### Crystals of space group P2/c that contain oxygen: formation energy and lattice parameter c

Here are 13 crystals of space group P2/c that contain oxygen with their formation energy and lattice parameter c, all calculated with SevenNet-0 in SevenNet 0.13.0.

```
crystal  formation energy (eV/atom)  c (Å)
TaAlO4                       −2.955  4.931
NbGaO4                       −2.279  5.020
TaAuO4                       −1.562  5.118
ScNbO4                       −3.055  5.164
ScTaO4                       −3.244  5.171
NbInO4                       −2.209  5.221
TaInO4                       −2.395  5.224
LuTaO4                       −3.337  5.256
HfTiO                        −1.872  5.306
YTaO4                        −3.301  5.346
YNbO4                        −3.126  5.377
Na3BiO4                      −1.414  5.751
HfTiO4                       −3.318  5.808
```

- The lattice parameter c is largest for HfTiO4, at 5.808 Å, and smallest for TaAlO4, at 4.931 Å.
- I see no clear relation between the lattice parameter c and the formation energy in this table.
- TaInO4 and LuTaO4 have nearly the same lattice parameter c, 5.224 Å and 5.256 Å, but their formation energy differs clearly: −2.395 eV/atom against −3.337 eV/atom.